Listed below are the calculated volume per atom, formation energy and minimum direct gap of 15 crystals of three elements. The calculations were done with PBEsol+D3(BJ) in SIESTA 5.4.2. Unlike the other columns, the mean atomic mass does not come from the calculations but simply from the formula.

\begin{tabular}{lrrrrr}
\hline
crystal & structure & volume per atom (Å³) & formation energy (eV/atom) & minimum direct gap (eV) & mean atomic mass (u) \\
\hline
Ga2InN3 & Imm2 & 12.585 & -0.582 & 0.794 & 49.4 \\
BaSi6N8 & Imm2 & 11.843 & -1.498 & 3.459 & 27.9 \\
AlIn2As3 & P3m1 & 26.081 & -0.215 & 0.343 & 80.2 \\
CsPbCl3 & cubic perovskite & 34.737 & -1.763 & 1.737 & 89.3 \\
NaCdF3 & cubic perovskite & 16.350 & -2.319 & 4.453 & 38.5 \\
MgBeSe2 & P6\_3mc & 20.791 & -0.826 & 2.808 & 47.8 \\
MgZnO2 & P3m1 & 11.677 & -2.156 & 1.882 & 30.4 \\
CsAg3S2 & C2/m & 22.006 & -0.546 & 0.488 & 86.8 \\
Al2SeS & Cm & 22.252 & -0.790 & 1.494 & 41.2 \\
Zn5Te2S3 & I-4m2 & 22.412 & -0.478 & 1.261 & 67.8 \\
In5As2P3 & R3m & 26.216 & -0.143 & 0.285 & 81.7 \\
Ga3As2P & Imm2 & 21.625 & -0.308 & 1.062 & 65.0 \\
CdSnO2 & P2\_1/m & 16.573 & -1.163 & 0.983 & 65.8 \\
Si3GeO8 & Cmmm & 8.216 & -2.571 & 3.602 & 23.7 \\
GaInSe2 & R3m & 25.560 & -0.482 & 0.314 & 85.6 \\
\hline
\end{tabular}

Of all entries, In5As2P3 shows the highest formation energy, at -0.143 eV/atom, while Si3GeO8 shows the lowest formation energy, at -2.571 eV/atom. In most cases, a higher formation energy goes together with a smaller minimum direct gap.

Zn5Te2S3 is an exception to this trend: its formation energy is higher than that of Ga2InN3 (-0.478 eV/atom against -0.582 eV/atom), yet its minimum direct gap is larger (1.261 eV against 0.794 eV). If the table is split into the 3 crystals that contain oxygen and the others, the mean formation energy is -1.963 eV/atom for the first group and -0.829 eV/atom for the second.